Band gap and mean nearest-neighbour distance across crystals that contain gallium

What follows are the calculated band gap and mean nearest-neighbour distance of 9 crystals that contain gallium. The method was revPBE+D3(BJ), and the program was CP2K 2026.2. Measured band gaps are usually larger than those that revPBE+D3(BJ) predicts. A calculation does not prove that a crystal can be made. Some of the crystals here exist only on paper.

| crystal | band gap (eV) | mean nearest-neighbour distance (Å) |
|---|---|---|
| GaF3 (R-3c) | 4.773 | 1.930 |
| Al3GaP4 (P-43m) | 1.727 | 2.341 |
| Al2GaAs2P (Imm2) | 1.567 | 2.374 |
| Al3Ga2As3P2 (Imm2) | 1.472 | 2.392 |
| LiGaSe2 (P-4m2) | 1.464 | 2.431 |
| GaAl3As4 (P-43m) | 1.252 | 2.435 |
| GaIn2Sb2P (Cm) | 0.000 | 2.527 |
| AlGa2InSe6 (R3) | 0.000 | 2.528 |
| GaSb (zinc blende) | 0.171 | 2.645 |

The band gap and the mean nearest-neighbour distance mostly pull in opposite directions. A larger band gap usually comes with a smaller mean nearest-neighbour distance. GaSb and GaIn2Sb2P go against this tendency. GaSb has the larger band gap, 0.171 eV against 0.000 eV. Yet its mean nearest-neighbour distance is larger, 2.645 Å against 2.527 Å. The mean nearest-neighbour distance is largest for GaSb (2.645 Å) and smallest for GaF3 (1.930 Å).